Here we have calculated the band gaps for 11 crystals that contain strontium, using PBEsol as the method and the unnamed code as the program, and collected the results in a table. The values of mean atomic mass are not outcomes of the calculations but follow from the formula of each crystal.

```
crystal   structure  mean atomic mass (u)  band gap (eV)
SrZnIn3        I4mm                  99.5            0.0
SrCd      CsCl type                 100.0            0.0
SrFe3          P4mm                  63.8            0.0
Rb3Sr         Fm-3m                  86.0            0.0
Sr2TaNO3       Immm                  59.7            0.6
SrTaNO2      I4/mcm                  62.9            0.8
SrTiO3         R-3m                  36.7            1.6
SrO       CsCl type                  51.8            2.7
SrHI         P4/nmm                  71.8            3.0
SrCl2          R-3m                  52.8            5.2
SrClF        P4/nmm                  47.4            5.7
```

The mean atomic mass of SrO (51.8 u) is almost equal to that of SrCl2 (52.8 u), and yet their values of band gap are clearly apart: 2.7 eV for SrO and 5.2 eV for SrCl2. The mean atomic mass and the band gap generally move in opposite directions here: where the mean atomic mass is higher, the band gap is usually smaller.

An exception can be found in SrHI and Sr2TaNO3. With 71.8 u, SrHI has a higher mean atomic mass than Sr2TaNO3 with 59.7 u, yet its band gap (3.0 eV) is larger than the band gap of Sr2TaNO3 (0.6 eV). We see the same kind of exception when we compare SrCl2 with SrTiO3. The mean atomic mass of SrCl2 is higher, 52.8 u rather than 36.7 u, but its band gap is larger, with 5.2 eV for SrCl2 and 1.6 eV for SrTiO3.